### Density of states near the Fermi level, mean nearest-neighbour distance, formation energy and Fermi velocity computed for crystals of space group Pmmm

This table contains calculated values of density of states near the Fermi level, mean nearest-neighbour distance, formation energy and Fermi velocity for 9 crystals of space group Pmmm. The calculations used PBE and were carried out in Quantum ESPRESSO 7.5.

```
crystal   DOS within 0.2 eV of the Fermi level (states/eV per atom)  mean nearest-neighbour distance (Å)  formation energy (eV/atom)  mean Fermi velocity (×10⁵ m/s)
TiCoCu2                                                         0.6                                2.406                       -0.01                             3.1
Ta2AlCu                                                         0.5                                2.784                       -0.07                             3.9
HfTiSi2                                                         0.5                                2.699                       -0.46                             4.3
Cu3Pt                                                           0.4                                2.575                       -0.10                             6.8
MnCoPd2                                                         0.8                                2.685                       -0.07                             3.0
Cu3Ru                                                           0.7                                2.512                        0.21                             4.0
Fe2NiPt                                                         0.6                                2.527                       -0.16                             4.1
CoNiMo2                                                         0.8                                2.617                        0.02                             3.3
AlCuAgPt                                                        0.4                                2.666                       -0.35                             6.9
```

In general, where the formation energy is higher, the density of states near the Fermi level is higher too. Ta2AlCu and Fe2NiPt deviate from this tendency. Ta2AlCu has the higher formation energy of the two (-0.07 eV/atom against -0.16 eV/atom), yet its density of states near the Fermi level is lower than that of Fe2NiPt (0.5 states/eV per atom against 0.6 states/eV per atom). The largest value of formation energy is found for Cu3Ru, the smallest for HfTiSi2. The two values are 0.21 eV/atom and -0.46 eV/atom.